## Calculated surface energy and mean nearest-neighbour distance of films that contain arsenic

Here we look at 11 films that contain arsenic. Their surface energy and mean nearest-neighbour distance, given in the table, come from calculations with SevenNet-0 carried out in SevenNet.

```
crystal           crystal structure    film  surface energy (J/m²)  mean nearest-neighbour distance (Å)
BiAsSe(110)                    Pnma   8.7 Å                    0.1                                 2.66
NbAs(110)                    I4_1md   8.5 Å                    1.3                                 2.58
Ta2AsP(010)                    Imm2   3.4 Å                    1.5                                 2.51
Ca3AsN(001)                    Pnma  13.3 Å                    0.6                                 2.50
NbVAsP(100)                    Imm2   8.3 Å                    1.6                                 2.47
AlIn2AsP2(11-20)               P3m1   6.2 Å                    0.6                                 2.46
GaAs(10-10)                wurtzite  14.0 Å                    0.5                                 2.46
Zr4As4C(100)                 I4/mmm   9.3 Å                    0.6                                 2.46
AlGa2As3(010)                  Imm2   6.0 Å                    0.5                                 2.45
Ga5As4P(100)                   Imm2   4.0 Å                    0.5                                 2.40
AlBAs2(110)                    C2/m   7.0 Å                    0.7                                 2.09
```

Of all the crystals in the table, BiAsSe(110) has the largest mean nearest-neighbour distance, 2.66 Å, and AlBAs2(110) the smallest, 2.09 Å. No clear connection between the mean nearest-neighbour distance and the surface energy can be read from these values. A similar mean nearest-neighbour distance does not guarantee a similar surface energy. For NbVAsP(100) and AlGa2As3(010) the mean nearest-neighbour distance is 2.47 Å and 2.45 Å, but the surface energy is 1.6 J/m² and 0.5 J/m².